Below are the minimum optical phonon frequency, maximum zone-centre phonon frequency without LO shift, lattice parameter c and density of states near the Fermi level of 13 crystals of the NiAs type, obtained from r2SCAN calculations in the unnamed code.

```
crystal,min. optical phonon at Γ (cm⁻¹),"max. phonon at Γ, no LO shift (cm⁻¹)",c (Å),DOS within 0.2 eV of the Fermi level (states/eV per atom)
GeSn,65.1,134,6.934,0.50
PtBi,67.0,165,5.530,0.44
NbTe,122.0,194,7.372,0.70
NiBi,93.3,209,5.240,0.61
NbSe,131.3,233,6.989,0.73
SiGe,100.5,257,5.768,0.32
NiSb,131.4,258,5.123,0.46
TiSn,121.4,261,6.696,0.51
TiAs,190.6,270,6.059,0.77
CoS,108.4,326,5.232,0.56
NbS,145.8,379,6.626,0.66
TiSi,178.3,439,8.287,0.54
AlP,180.5,456,5.720,0.12
```

Among these crystals, the maximum zone-centre phonon frequency without LO shift is highest for AlP (456 cm⁻¹) and lowest for GeSn (134 cm⁻¹). Crystals with a higher minimum optical phonon frequency tend to have a higher maximum zone-centre phonon frequency without LO shift as well. NbTe is an exception: its minimum optical phonon frequency is higher than that of SiGe (122.0 cm⁻¹ against 100.5 cm⁻¹), yet its maximum zone-centre phonon frequency without LO shift is lower (194 cm⁻¹ against 257 cm⁻¹). The maximum zone-centre phonon frequency without LO shift decreases steadily down the group in NbS 379 cm⁻¹, NbSe 233 cm⁻¹, NbTe 194 cm⁻¹.